### Computed band gap, mean nearest-neighbour distance and density for crystals of space group Imm2

Runs in GPAW with MS2 gave the band gap, mean nearest-neighbour distance and density of the 9 crystals of space group Imm2 listed in the table. Mean atomic mass was not a result of the runs. It was worked out from each formula.

```
crystal	band gap (eV)	mean atomic mass (u)	mean nearest-neighbour distance (Å)	density (g/cm³)
Al2GaAs2P	1.770	50.8	2.4204	3.806
Al2GaAsP2	1.756	43.4	2.3848	3.382
GaIn2AsP2	0.943	72.7	2.4530	4.893
Li2SnTe3	0.736	85.9	2.7262	4.429
GaIn2As2P	0.415	80.0	2.5221	5.212
Li2GeTe3	0.192	78.2	2.6145	4.335
Hf2CoNi2Si4	0.000	71.7	2.3836	7.841
Si3Ge2C	0.000	40.3	2.0781	3.937
Hf2CoPt2Si4	0.000	102.0	2.4336	10.139
```

Crystals with a higher density mostly had a higher mean atomic mass as well. One case ran the other way: Hf2CoNi2Si4, with the higher density (7.841 g/cm³ against 4.429 g/cm³ for Li2SnTe3), had a mean atomic mass of 71.7 u, lower than the 85.9 u of Li2SnTe3. Why Li2SnTe3 was less dense than Hf2CoNi2Si4 despite heavier atoms: each atom took up more room (32.21 Å³ against 15.19 Å³). With density equal to mean atomic mass over volume per atom, this was the full explanation. Of the crystals in the table, Hf2CoPt2Si4 had the highest density (10.139 g/cm³) and Al2GaAsP2 the lowest density (3.382 g/cm³).